For 11 crystals of space group P4/mmm, the density and mean nearest-neighbour distance given here were computed with AM05, using Quantum ESPRESSO. Unlike the other columns, the mean atomic mass comes from the formula alone and not from the calculations.

| crystal | mean atomic mass (u) | density (g/cm³) | mean nearest-neighbour distance (Å) |
|---|---|---|---|
| Li4SO | 12.6 | 1.8 | 2.19 |
| InAgO | 79.6 | 7.7 | 2.27 |
| TiNiSi2 | 40.7 | 5.5 | 2.56 |
| Cs2TaNbO6 | 63.6 | 7.7 | 2.22 |
| CsRbCl2 | 72.3 | 3.6 | 3.52 |
| SrZrAl2O6 | 32.9 | 5.4 | 1.98 |
| LaAl2BiO6 | 49.8 | 7.7 | 2.04 |
| BaZrAl2O6 | 37.9 | 6.0 | 2.00 |
| CaZrAl2O6 | 28.1 | 4.8 | 1.97 |
| CsRbF2 | 64.1 | 4.8 | 3.07 |
| Sr2ZrPbO6 | 57.0 | 6.5 | 2.25 |

Crystals with a higher mean atomic mass tend to have a larger mean nearest-neighbour distance as well, though the trend is not strict. Not every pair follows it, however. For Cs2TaNbO6 the mean atomic mass is 63.6 u and for TiNiSi2 it is 40.7 u, so Cs2TaNbO6 has the higher mean atomic mass, but its mean nearest-neighbour distance of 2.22 Å is smaller than the 2.56 Å found for TiNiSi2. InAgO is also an exception when set beside CsRbF2, because its mean atomic mass of 79.6 u is higher than the 64.1 u of CsRbF2 while its mean nearest-neighbour distance of 2.27 Å is smaller than the 3.07 Å of CsRbF2. With a mean atomic mass of 63.6 u for Cs2TaNbO6 and 64.1 u for CsRbF2, the two are close in this respect, whereas the mean nearest-neighbour distance is 2.22 Å for Cs2TaNbO6 and 3.07 Å for CsRbF2. For CaZrAl2O6 1.97 Å, SrZrAl2O6 1.98 Å, BaZrAl2O6 2.00 Å, the mean nearest-neighbour distance climbs at every step as the changing element moves further down its group.